The elastic constant C12, elastic constant C13 and Debye temperature of crystals that contain zirconium from calculations

In this section we compare 9 crystals that contain zirconium. With PET-OMat-S in UPET, we calculate their elastic constant C12, elastic constant C13 and Debye temperature, which the table lists.

```
crystal    structure  C12 (GPa)  C13 (GPa)  elastic Debye temperature (K)
Zr2Rh3Mo        R-3m        120        139                          348.6
ZrAs        P6_3/mmc         76         92                          369.6
ZrTa2N3        P-6m2        155        228                          482.1
Zr2HfN3       I4/mmm        202        117                          541.8
ZrHfAlN3        P3m1        172        124                          605.0
Zr2Ta2VN5      P-6m2        136        141                          620.2
ZrNbC2         P-3m1        133        150                          690.1
ZrTi2CN2        I4mm        168        127                          780.1
ZrBe12        I4/mmm        -13         42                         1037.3
```

At 1037.3 K, the Debye temperature of ZrBe12 is the highest Debye temperature in the table. The lowest Debye temperature belongs to Zr2Rh3Mo, with 348.6 K. We find no clear connection between the elastic constant C13 and the Debye temperature of these crystals.

Whether all of these crystals can be made is a question these calculations do not answer, and some of them exist only on paper.